### Calculated surface energy and mean nearest-neighbour distance for films that contain barium

In this experiment 14 films that contain barium were calculated with PET-MAD-S 1.6 in UPET, and their surface energy and mean nearest-neighbour distance are set out below.

| crystal | crystal structure | film | surface energy (J/m²) | mean nearest-neighbour distance (Å) |
|---|---|---|---|---|
| BaSiN2(001) | Cmce | 11.5 Å | 1.454 | 1.954 |
| BaTiS4(001) | C2/c | 5.6 Å | 0.243 | 2.308 |
| BaLi4P2(110) | I4_1/amd | 6.6 Å | 0.703 | 2.566 |
| BaO(001) | rock salt | 11.2 Å | 0.429 | 2.588 |
| BaPdAs(11-20) | P-6m2 | 8.6 Å | 0.846 | 2.719 |
| BaSi2(11-20) | P6/mmm | 12.3 Å | 0.384 | 2.731 |
| BaClF(100) | P4/nmm | 6.6 Å | 0.548 | 2.736 |
| Ba4P2O(110) | Cmce | 9.7 Å | 0.622 | 2.792 |
| BaCl2(010) | Pnma | 7.0 Å | 0.356 | 3.022 |
| Ba3Ge2(100) | P4_32_12 | 6.2 Å | 0.465 | 3.048 |
| BaIn4(100) | I4/mmm | 9.9 Å | 0.578 | 3.099 |
| BaTe(110) | rock salt | 9.8 Å | 0.565 | 3.386 |
| BaSrBi(010) | Imm2 | 10.6 Å | 0.451 | 3.470 |
| K5Ba2Sb3(100) | I4/mmm | 8.7 Å | 0.368 | 3.521 |

The surface energy ranges from 0.243 J/m² for BaTiS4(001) to 1.454 J/m² for BaSiN2(001). No clear relation between the mean nearest-neighbour distance and the surface energy appears in this table.